### Crystals of four elements: elastic constant C44 and Debye temperature

Listed below are the elastic constant C44 and Debye temperature of 15 crystals of four elements. All values were obtained from calculations with PET-OMat-S in UPET.

<table>
<tr><th>crystal</th><th>C44 (GPa)</th><th>elastic Debye temperature (K)</th></tr>
<tr><td>Sc2AgAsSe2 (I-4m2)</td><td>7.86</td><td>135.26</td></tr>
<tr><td>In8Sb3As4N (P3m1)</td><td>17.41</td><td>166.38</td></tr>
<tr><td>Y4MgScOs2 (R-3m)</td><td>14.56</td><td>178.69</td></tr>
<tr><td>MgTiTlAg (F-43m)</td><td>42.68</td><td>212.16</td></tr>
<tr><td>AlCd2AgS4 (I-42m)</td><td>25.91</td><td>240.20</td></tr>
<tr><td>Ca3Ag3SbAs2 (P-62m)</td><td>34.32</td><td>272.88</td></tr>
<tr><td>Na2AlGaS4 (I-4)</td><td>23.60</td><td>274.82</td></tr>
<tr><td>Ca2SnPCl3 (P4/mmm)</td><td>10.59</td><td>276.98</td></tr>
<tr><td>AlGa4Sb2As3 (R3m)</td><td>29.44</td><td>284.28</td></tr>
<tr><td>Mg2AlCuS4 (I-42m)</td><td>33.00</td><td>377.17</td></tr>
<tr><td>TaAlMoC (P6_3mc)</td><td>123.65</td><td>451.04</td></tr>
<tr><td>Ti2Al3PtRu4 (R3m)</td><td>113.71</td><td>470.89</td></tr>
<tr><td>CaCoNiSi2 (I-4m2)</td><td>78.42</td><td>473.95</td></tr>
<tr><td>Sr2MnCrO6 (P4/mmm)</td><td>105.26</td><td>572.55</td></tr>
<tr><td>B3SbAsP (P3m1)</td><td>95.65</td><td>616.86</td></tr>
</table>

- The lowest Debye temperature is obtained for Sc2AgAsSe2, with 135.26 K, and the highest for B3SbAsP, with 616.86 K.
- As a rule, the crystals with the higher Debye temperature are also those with the higher elastic constant C44.
- An exception is found in Ca2SnPCl3 and MgTiTlAg: Ca2SnPCl3 has the higher Debye temperature of the two (276.98 K against 212.16 K), yet its elastic constant C44 is lower than that of MgTiTlAg (10.59 GPa against 42.68 GPa).
- Taken together, the 4 crystals that contain silver give a mean Debye temperature of 215.12 K, the remaining ones a mean of 376.69 K.

Calculations of this kind do not show whether all of these crystals can be made, and some of them exist only on paper.